A table of 6 crystals that contain antimony is given below, with the Poisson's ratio, estimated Vickers hardness and formation energy of each. These quantities were computed with PBE, and VASP was used for the calculations.

```
crystal	Poisson's ratio	estimated Vickers hardness (GPa)	formation energy (eV/atom)
Al2GaInSb4 (I-42m)	0.2564	3.97	-0.15
AlGa3Sb4 (P-4m2)	0.2428	4.24	-0.16
Ga5Sb2As2P (Imm2)	0.2319	5.44	-0.26
Al4SbAsP2 (Amm2)	0.2574	5.93	-0.42
Al4SbAsP2 (Cm)	0.2574	5.96	-0.42
Ga4SbP3 (Amm2)	0.2321	6.33	-0.29
```

- A mean formation energy of -0.37 eV/atom is found for the 3 crystals that contain arsenic, and one of -0.20 eV/atom for all the others.
- When the crystals are compared in pairs, the one with the higher estimated Vickers hardness usually has the lower formation energy.
- Not all crystals follow the trend, as Ga4SbP3 and Al4SbAsP2 (Amm2) show. The estimated Vickers hardness is higher for Ga4SbP3 (6.33 GPa versus 5.93 GPa), but the formation energy of Ga4SbP3, -0.29 eV/atom, is higher than that of Al4SbAsP2 (Amm2), -0.42 eV/atom.